### Crystals that contain oxygen: calculated mean nearest-neighbour distance, band gap and formation energy

Using VASP 6.6.1, we computed the mean nearest-neighbour distance, band gap and formation energy of 14 crystals that contain oxygen at the MS2 level. The results are listed in the table. Unlike the other columns, the mean atomic mass does not result from the calculations and is obtained from the formula alone.

| crystal | structure | mean nearest-neighbour distance (Å) | band gap (eV) | mean atomic mass (u) | formation energy (eV/atom) |
|---|---|---|---|---|---|
| Si2GeO6 | C2 | 1.6340 | 4.988 | 25.0 | -2.485 |
| CsLuC2O6 | C2/c | 1.5461 | 4.888 | 42.8 | -2.183 |
| YSc2AlSi4O14 | C2 | 1.7064 | 4.705 | 24.6 | -3.250 |
| ZrHfO4 | I4_1/a | 2.0484 | 4.610 | 55.6 | -3.661 |
| NbInO4 | P2/c | 1.9514 | 3.561 | 45.3 | -2.427 |
| CaGeSn2O6 | P4/mmm | 2.1701 | 2.455 | 44.6 | -1.748 |
| Li2TaSbO6 | P4/m | 2.0415 | 2.277 | 41.3 | -2.225 |
| SnO2 | P6_3/mmc | 1.9196 | 1.942 | 50.2 | -1.329 |
| TiSnO3 | Amm2 | 1.9447 | 1.153 | 42.9 | -2.418 |
| K2SrSb2O7 | I4/mmm | 2.1415 | 0.926 | 43.4 | -2.018 |
| SnO2 | fluorite | 2.1915 | 0.534 | 50.2 | -1.683 |
| NaSbO3 | cubic perovskite | 2.1165 | 0.000 | 38.5 | -1.681 |
| BaMoO3 | cubic perovskite | 2.1848 | 0.000 | 56.3 | -2.548 |
| Sr6SnPbO2 | Fm-3m | 2.7956 | 0.000 | 88.4 | -1.556 |

Of all entries, the mean nearest-neighbour distance is largest for Sr6SnPbO2, at 2.7956 Å, and smallest for CsLuC2O6, at 1.5461 Å. In general, the mean nearest-neighbour distance decreases as the band gap increases, so that a larger band gap mostly goes with a smaller mean nearest-neighbour distance. This trend is not without exceptions. ZrHfO4 has a larger band gap than SnO2 (P6_3/mmc) (4.610 eV against 1.942 eV), yet its mean nearest-neighbour distance is larger (2.0484 Å against 1.9196 Å). Whether all of these crystals can actually be made is not something these calculations can show, and some are known only on paper.